# Point defects in crystals that contain tellurium: maximum atomic spin moment and density of states near the Fermi level

Using r2SCAN in the unnamed code, the maximum atomic spin moment and density of states near the Fermi level were calculated for 9 point defects in crystals that contain tellurium, and the results are tabulated below. Each structure had first been relaxed with PBEsol.

| crystal | crystal structure | defect | max. spin moment of an atom (μB) | DOS within 0.4 eV of the Fermi level (states/eV per atom) |
|---|---|---|---|---|
| ScTe | NiAs type | Ti-doped, +1% biaxial strain in the (0001) plane, cell of 36 atoms | 1.464 | 0.670 |
| TiVTe4 | – | Sb-doped, sheet, cell of 36 atoms | 1.628 | 0.466 |
| NbV2Te6 | C2/m | V interstitial, cell of 28 atoms | 1.949 | 0.556 |
| VCr2Te4SeS | – | V-on-Cr antisite (6-fold site), sheet, cell of 27 atoms | 2.447 | 0.536 |
| LaNdTe6 | – | Nd vacancy, sheet, cell of 31 atoms | 3.204 | 0.552 |
| PdPtTe4 | P2/m | Mn-doped, cell of 24 atoms | 3.365 | 0.402 |
| MnTe2 | Pa-3 | Bi-doped, cell of 24 atoms | 3.797 | 0.437 |
| MnGaCu2Te4 | I-4 | Sn-doped, cell of 32 atoms | 4.111 | 0.257 |
| MnTe | Cmcm | I-doped, cell of 32 atoms | 4.162 | 0.263 |

On the whole, the maximum atomic spin moment falls as the density of states near the Fermi level rises. For the Nd vacancy in LaNdTe6 and Sb-doped TiVTe4 the order is different: the Nd vacancy in LaNdTe6 has the higher density of states near the Fermi level (0.552 states/eV per atom versus 0.466 states/eV per atom), while its maximum atomic spin moment (3.204 μB) is larger than that of Sb-doped TiVTe4 (1.628 μB).

A similar density of states near the Fermi level does not mean a similar maximum atomic spin moment. For the V interstitial in NbV2Te6 and the Nd vacancy in LaNdTe6 the density of states near the Fermi level is 0.556 states/eV per atom and 0.552 states/eV per atom, but the maximum atomic spin moment is 1.949 μB and 3.204 μB. Splitting the table, the 3 crystals that contain manganese give a mean density of states near the Fermi level of 0.319 states/eV per atom, and the rest give 0.530 states/eV per atom. Values of density of states near the Fermi level range from 0.257 states/eV per atom for Sn-doped MnGaCu2Te4 to 0.670 states/eV per atom for Ti-doped ScTe.